## Point defects in crystals that contain tantalum: change in volume per atom and density of states near the Fermi level

Here are 8 point defects in crystals that contain tantalum. For each one the table gives the change in volume per atom and density of states near the Fermi level. These are calculated values, from PBEsol runs in Quantum ESPRESSO.

```
crystal,crystal structure,defect,change in volume (%),DOS within 0.4 eV of the Fermi level (states/eV per atom)
TaInS2,P-6m2,"O-doped, cell of 36 atoms",-1.2,0.35
Hf2Ta2VC5,R3m,20% N,-1.0,0.30
Ta3Au,Pm-3n,12.5% Zn,-0.3,1.03
Ta2NbRu3,P4/mmm,"Sn-doped, cell of 24 atoms",-0.2,0.89
TiTaMo2,Heusler,"Mg-doped, cell of 32 atoms",0.3,1.04
Ta,bcc,"Zr-doped, cell of 32 atoms",0.6,1.28
HfTaC2,R-3m,14.3% Sc,0.6,0.23
TaNbIn2N4,P-6m2,25% C,2.2,0.36
```

The largest change in volume per atom belongs to TaNbIn2N4 with 25% C, with 2.2 %. The smallest change in volume per atom belongs to O-doped TaInS2, with -1.2 %. There is no clear link between change in volume per atom and density of states near the Fermi level in this table.